### Results for crystals that contain barium: mean nearest-neighbour distance and band gap

Listed below are the mean nearest-neighbour distance and band gap of 6 crystals that contain barium, as calculated with PBEsol+U using VASP 6.6.1. The mean atomic mass is given for reference and is derived from the chemical formula alone.

```
crystal,structure,mean nearest-neighbour distance (Å),band gap (eV),mean atomic mass (u)
BaHfAl2O6,R32,1.987,3.2,46.6
BaZrAl2O6,R32,1.990,3.1,37.9
Ba2ZrTiO6,Amm2,2.157,2.5,51.0
Ba2HfTiO6,Amm2,2.159,2.4,59.7
BaTiAl2O6,R32,1.940,1.6,33.5
BaSrMg4Sb4,P2/m,2.977,0.7,80.9
```

Of the crystals listed, BaSrMg4Sb4 has the largest mean nearest-neighbour distance (2.977 Å) and BaTiAl2O6 the smallest mean nearest-neighbour distance (1.940 Å). The mean atomic masses and mean nearest-neighbour distances in the table are broadly correlated: crystals with a higher mean atomic mass mostly show a larger mean nearest-neighbour distance. An exception to this trend is BaHfAl2O6: its mean atomic mass is higher than that of BaZrAl2O6 (46.6 u vs 37.9 u), yet its mean nearest-neighbour distance is smaller (1.987 Å vs 1.990 Å). Along the series BaTiAl2O6 1.940 Å, BaZrAl2O6 1.990 Å, BaHfAl2O6 1.987 Å, in which one element is replaced by the one below it in the same group, the mean nearest-neighbour distance does not change monotonically.

The calculations do not establish that each of these crystals can be made, and several are known only as hypothetical structures.